A table of transverse speed of sound and density for crystals that contain nickel

For 16 crystals that contain nickel, transverse speed of sound and density were computed with the unnamed plane-wave code at the PBEsol level and are collected below.

```
crystal	transverse speed of sound (km/s)	density (g/cm³)
Ni2Ir2SiGe (P4mm)	2.12	13.2
ZnNiAg2 (P4/mmm)	2.33	9.9
SrTiNiAs2 (I-4m2)	2.33	5.8
NiPd3 (Cu3Au type)	2.46	11.5
Ni2BC (Amm2)	2.57	7.4
NiPt3Si4 (Pm)	2.71	11.1
Ti4NiPt3Ge4 (P-43m)	2.73	9.4
TaNiGe (P6_3mc)	2.76	12.2
NiPd (P4/mmm)	2.76	10.9
Ni3PtAs8 (R-3)	2.94	8.3
NiIr3 (P4/mmm)	3.12	20.0
NaNi2 (cubic Laves)	3.16	5.7
HfNiSi (half-Heusler)	3.16	9.4
ZrNi4Cu (F-43m)	3.27	8.8
Ni2BC (C2/m)	3.31	7.3
NiMo3 (Pm-3n)	3.37	10.2
```

Among all entries, NiMo3 has the highest transverse speed of sound at 3.37 km/s, while Ni2Ir2SiGe has the lowest at 2.12 km/s. The tabulated values show no consistent link between density and transverse speed of sound.